## Mean nearest-neighbour distance, formation energy, density of states near the Fermi level and Fermi velocity for a set of crystals that contain barium

This table gives calculated values of the mean nearest-neighbour distance, formation energy, density of states near the Fermi level and Fermi velocity for 7 crystals that contain barium. The calculations used LDA as implemented in VASP.

| crystal | mean nearest-neighbour distance (Å) | formation energy (eV/atom) | DOS within 0.2 eV of the Fermi level (states/eV per atom) | mean Fermi velocity (×10⁵ m/s) |
|---|---|---|---|---|
| BaSi2 (P6/mmm) | 2.7107 | -0.414 | 0.5 | 5.5 |
| BaHfPt2 (Amm2) | 2.7866 | -0.585 | 0.7 | 3.1 |
| BaGe (P6_3/mmc) | 3.1725 | 0.253 | 2.5 | 2.2 |
| BaSiCO (P3m1) | 2.0163 | -0.003 | 0.8 | 2.4 |
| BaAs2 (P6/mmm) | 2.9049 | -0.788 | 0.5 | 4.6 |
| BaGe (NiAs type) | 3.3603 | -0.064 | 1.0 | 4.2 |
| BaSb2 (P6/mmm) | 3.2007 | -0.676 | 0.5 | 5.5 |

The Fermi velocity and the density of states near the Fermi level broadly move in opposite directions: where the Fermi velocity is higher, the density of states near the Fermi level is mostly lower. The trend does not hold everywhere. Compared with BaHfPt2, BaGe (NiAs type) has a higher Fermi velocity (4.2 ×10⁵ m/s against 3.1 ×10⁵ m/s), but its density of states near the Fermi level is higher (1.0 states/eV per atom against 0.7 states/eV per atom).